### Calculated mean nearest-neighbour distance and surface energy across films with (010) faces

The table below collects the calculated mean nearest-neighbour distance and surface energy of 15 films with (010) faces, obtained with MACE-MPA-0 in MACE.

| crystal | crystal structure | film | mean nearest-neighbour distance (Å) | surface energy (J/m²) |
|---|---|---|---|---|
| CoPtSiGe(010) | Pmc2_1 | 18.1 Å | 2.32 | 1.607 |
| ZnCd3O4(010) | C2/m | 8.2 Å | 2.18 | 1.052 |
| Cu2SnS3(010) | Cc | 5.7 Å | 2.29 | 0.403 |
| Mo2C(010) | Pbcn | 9.1 Å | 2.08 | 2.952 |
| TiTaAl3Co(010) | Amm2 | 5.5 Å | 2.59 | 1.910 |
| In3SbAsP(010) | Imm2 | 4.4 Å | 2.62 | 0.391 |
| TiTaAl4(010) | Amm2 | 7.9 Å | 2.72 | 1.781 |
| NbW2(010) | Fmmm | 11.4 Å | 2.74 | 2.990 |
| HfSnO4(010) | Cmmm | 10.3 Å | 2.03 | 1.127 |
| Ca2SnO4(010) | Pbam | 4.8 Å | 2.13 | 1.288 |
| MgZn2CdO4(010) | Cm | 8.3 Å | 1.98 | 0.846 |
| GaIn3P4(010) | Cm | 10.2 Å | 2.46 | 0.578 |
| LiTi2O4(010) | Imm2 | 4.0 Å | 1.91 | 0.454 |
| Sn5Sb(010) | Cm | 6.0 Å | 3.08 | 0.263 |
| GaAlSb2(010) | Cm | 8.4 Å | 2.76 | 0.298 |

- Of the crystals listed, Sn5Sb(010) has the largest mean nearest-neighbour distance, 3.08 Å, and LiTi2O4(010) the smallest, 1.91 Å.
- In this table the mean nearest-neighbour distance and the surface energy show no clear relation.
- For TiTaAl4(010) and NbW2(010), the mean nearest-neighbour distance is close (2.72 Å and 2.74 Å), whereas the surface energy is not (1.781 J/m² and 2.990 J/m²).